The table below lists the effective hole mass, minimum direct gap and effective electron mass of 10 crystals that contain silicon. All values were calculated with RPBE in SIESTA. The calculations were performed on crystal structures previously relaxed with PBE.

```
crystal            hole mass (mₑ)  minimum direct gap (eV)  electron mass (mₑ)
ScNbSi2O8 (I-4m2)             2.5                     2.96               2.012
MgSiO3 (R3c)                  1.9                     5.08               0.441
Si3N4 (P31c)                  1.4                     4.72               0.699
Zr2HfSiO8 (Pmm2)              1.4                     1.56               0.412
Si3Ge3N8 (R-3m)               0.8                     2.69               0.334
ZnSiN2 (P3m1)                 0.6                     0.70               0.225
Si5SnC6 (P3m1)                0.6                     2.47               0.422
Si3Ge (Cm)                    0.3                     0.49               0.265
Si7Ge3 (Cm)                   0.2                     0.85               0.265
Si7Ge3 (R3m)                  0.2                     1.14               0.283
```

The effective electron mass ranges from 0.225 mₑ for ZnSiN2 to 2.012 mₑ for ScNbSi2O8. The effective electron mass and the minimum direct gap mostly move in the same direction. A crystal with a larger effective electron mass usually also has a larger minimum direct gap.

One exception: ScNbSi2O8 has a larger effective electron mass than MgSiO3 (2.012 mₑ against 0.441 mₑ), while the minimum direct gap of ScNbSi2O8 is smaller (2.96 eV against 5.08 eV). The 3 crystals that contain oxygen have a mean effective electron mass of 0.955 mₑ. For the others, the mean is 0.356 mₑ.